The volume per atom and density of crystals that contain zinc

The following table presents calculated values of the volume per atom and density for 16 crystals that contain zinc. The calculations were performed in LAMMPS 22 Jul 2025 with rigid-ion Morse.

```
crystal      structure  volume per atom (Å³)  density (g/cm³)
Mg5ZnO6           Amm2                 11.21            3.493
Mg3ZnO4           P3m1                 11.95            3.513
MgZn2O3           Ama2                 14.54            3.864
Zn4Ge3SnO12         Cm                 14.46            4.536
ScZn2Al3O8        R-3m                 10.00            4.563
LiScZn2O4       P4/mmm                 10.72            4.777
ZnSiO3             R3m                  9.38            5.009
MgZnSiGeO6          R3                  9.49            5.009
CaZn5O6          P-4m2                 12.58            5.093
MgZn4O5           Imm2                 11.75            5.172
Zn5NiO6           P3m1                 11.66            5.714
ZnO             P6_3mc                 11.65            5.798
MgZnSn2O6           Pm                 11.65            6.032
MgZn3Sn2O8          Pm                 11.37            6.112
MgZn3O4           R-3m                  9.17            6.440
Nd2TiZnO6       P4/mmm                 12.32            6.707
```

The volume per atom ranges from 9.17 Å³ for MgZn3O4 to 14.54 Å³ for MgZn2O3. The volume per atom does not appear to follow the density in any consistent way across this set of crystals. The relation used throughout is that density equals mean atomic mass over volume per atom. Expressed in u and Å³, this ratio is converted to g/cm³ by a factor of 1.6605. Although the density of ZnSiO3 (5.009 g/cm³) is close to that of CaZn5O6 (5.093 g/cm³), the two differ markedly in volume per atom, with 9.38 Å³ and 12.58 Å³.